## Crystals of space group Amm2 that contain nickel: formation energy, mean nearest-neighbour distance and density

Calculations with PBEsol in VASP gave the formation energy, mean nearest-neighbour distance and density shown here for 7 crystals of space group Amm2 that contain nickel. Unlike the other quantities, the mean atomic mass requires no calculation beyond the formula.

| crystal | formation energy (eV/atom) | mean nearest-neighbour distance (Å) | mean atomic mass (u) | density (g/cm³) |
|---|---|---|---|---|
| Zr2HfTi3Al2Ni | -0.276 | 2.665 | 68.6 | 6.4 |
| La2AlGa3Ni2 | -0.597 | 2.615 | 78.9 | 6.8 |
| Zr4In2FeCo2Ni | -0.392 | 2.615 | 82.7 | 8.3 |
| TiAl4Ni | -0.382 | 2.579 | 35.7 | 4.1 |
| Mn2NiPd3Ge3 | -0.294 | 2.514 | 78.4 | 9.3 |
| FeNi2MoP2 | -0.598 | 2.242 | 55.2 | 8.0 |
| Mn2CrNi3P3 | -0.604 | 2.230 | 47.9 | 7.2 |

Crystals with a larger mean nearest-neighbour distance tend to have a higher formation energy. An exception is La2AlGa3Ni2: its mean nearest-neighbour distance is larger than that of Mn2NiPd3Ge3 (2.615 Å against 2.514 Å), but its formation energy is lower (-0.597 eV/atom against -0.294 eV/atom).